## The volume per atom and density of crystals of space group Cmmm

For 8 crystals of space group Cmmm, the following table gives the volume per atom and density as calculated with PET-MAD-S 1.6 in UPET. The mean atomic mass in the table is not a result of the calculations but follows from the formula.

| crystal | volume per atom (Å³) | density (g/cm³) | mean atomic mass (u) |
|---|---|---|---|
| La3Pb7 | 31.0 | 10.016 | 187 |
| HfTa3 | 19.0 | 15.765 | 180 |
| La3Ge7 | 23.4 | 6.576 | 93 |
| Zr2HfPb3S9 | 25.2 | 5.580 | 85 |
| NbBiO4 | 14.1 | 7.184 | 61 |
| VInO4 | 11.2 | 5.673 | 38 |
| MgPdF4 | 12.4 | 4.628 | 34 |
| MoSe2O9 | 12.8 | 4.299 | 33 |

The density ranges from 4.299 g/cm³ for MoSe2O9 to 15.765 g/cm³ for HfTa3. On the whole, the mean atomic mass rises with the density, with some exceptions.

The tendency does not hold for HfTa3 and La3Pb7. With 15.765 g/cm³ against 10.016 g/cm³, HfTa3 has the higher density, yet its mean atomic mass is lower: 180 u against 187 u. Although the atoms of La3Pb7 are heavier than those of HfTa3, La3Pb7 has the lower density. The volume per atom explains this: 31.0 Å³ for La3Pb7 against 19.0 Å³ for HfTa3.